## Table of distance to the site's neighbours, change in volume per atom and density of states near the Fermi level for point defects in crystals that contain sulfur

We consider 7 point defects in crystals that contain sulfur. Their distance to the site's neighbours, change in volume per atom and density of states near the Fermi level were computed in GPAW at the PBE+D3(BJ) level and are listed below.

```
crystal,crystal structure,defect,mean distance to neighbours (Å),change in volume (%),DOS within 0.4 eV of the Fermi level (states/eV per atom)
TiS2,CdI2 type,"11.1% Sc, +3% biaxial strain in the (0001) plane",2.527,-0.4,0.17
TiVSe2S2,P3m1,25% Cl,2.498,0.9,0.43
TaMoS4,P-6m2,25% Cl,2.549,1.0,0.71
TiSnSe2S2,P3m1,"Bi-doped, cell of 24 atoms",2.693,1.4,0.26
V2SeS3,P3m1,"Br-doped, cell of 24 atoms",2.551,1.9,0.53
ZrMoS4,Pmma,6.25% Br,2.674,1.9,0.51
NbWS4,P-6m2,25% Sb,2.992,5.4,0.23
```

A trend is visible. Crystals with a larger distance to the site's neighbours mostly show a larger change in volume per atom. Bi-doped TiSnSe2S2 is an exception. Its distance to the site's neighbours is larger than that of Br-doped V2SeS3 (2.693 Å against 2.551 Å). Yet its change in volume per atom, 1.4 %, is smaller than that of Br-doped V2SeS3, 1.9 %. Of the crystals listed, 3 contain titanium. Their mean change in volume per atom is 0.6 %. The mean for the remainder is 2.5 %.